## Calculated electron affinity, band gap and ionisation energy of films that contain gallium

This table collects the electron affinity, band gap and ionisation energy of 19 films that contain gallium. The values come from PBE calculations carried out in CP2K. All structures had been relaxed with PBEsol before these calculations.

\begin{tabular}{lrrrrr}
\hline
crystal & crystal structure & film & electron affinity (eV) & band gap (eV) & ionisation energy (eV) \\
\hline
GaAlP2(110) & I-42d & 9.6 Å & 4.6 & 0.989 & 5.539 \\
Ga2AsP(010) & Cm & 5.9 Å & 4.5 & 0.952 & 5.462 \\
GaAl3N4(100) & Pmn2\_1 & 6.3 Å & 3.3 & 2.555 & 5.872 \\
InGaZnO4(11-20) & R3m & 5.0 Å & 4.7 & 1.154 & 5.832 \\
AlGa3As2P2(010) & Cm & 7.9 Å & 4.2 & 1.151 & 5.302 \\
Al2GaInN4(11-20) & P3m1 & 6.5 Å & 4.1 & 1.476 & 5.565 \\
GaInTe5(100) & I-4 & 7.9 Å & 3.5 & 1.278 & 4.774 \\
Ga2O3(0001) & – & 9 Å, Ga at the surface & 4.1 & 2.878 & 6.985 \\
GaInSbP(11-20) & R3m & 8.5 Å & 3.8 & 0.991 & 4.818 \\
Al2GaInSb4(11-20) & R3m & 8.8 Å & 4.0 & 0.713 & 4.709 \\
GaAgO2(11-20) & P3m1 & 4.7 Å & 5.0 & 1.149 & 6.135 \\
Ga3SbAs2(11-20) & P3m1 & 8.2 Å & 3.9 & 0.830 & 4.746 \\
AlGaInN3(010) & Cm & 8.1 Å & 4.2 & 1.122 & 5.356 \\
NbGaO4(110) & C2/m & 3.6 Å & 4.2 & 3.422 & 7.589 \\
GaIn4SbAs4(11-20) & R3m & 4.3 Å & 3.6 & 1.417 & 5.040 \\
Ga3As2P(100) & Imm2 & 5.9 Å & 4.9 & 0.254 & 5.134 \\
Ga4C3(11-20) & R-3m & 8.4 Å & 4.0 & 0.412 & 4.429 \\
GaAlAs2(11-20) & P3m1 & 10.0 Å & 3.9 & 1.349 & 5.295 \\
GaInO3(11-20) & R3c & 7.9 Å & 5.5 & 1.451 & 6.992 \\
\hline
\end{tabular}

NbGaO4(110) shows the largest band gap of the set, 3.422 eV, and Ga3As2P(100) the smallest, 0.254 eV. The band gap and the ionisation energy broadly increase together across the table. GaInTe5(100) and Ga2AsP(010) depart from this. GaInTe5(100) has the larger band gap (1.278 eV against 0.952 eV), yet its ionisation energy is lower (4.774 eV against 5.462 eV). Averaged over the 5 crystals that contain oxygen, the band gap is 2.011 eV. The remaining crystals average 1.106 eV. With almost equal band gaps, 1.476 eV for Al2GaInN4(11-20) and 1.451 eV for GaInO3(11-20), the two crystals still differ markedly in ionisation energy: 5.565 eV against 6.992 eV.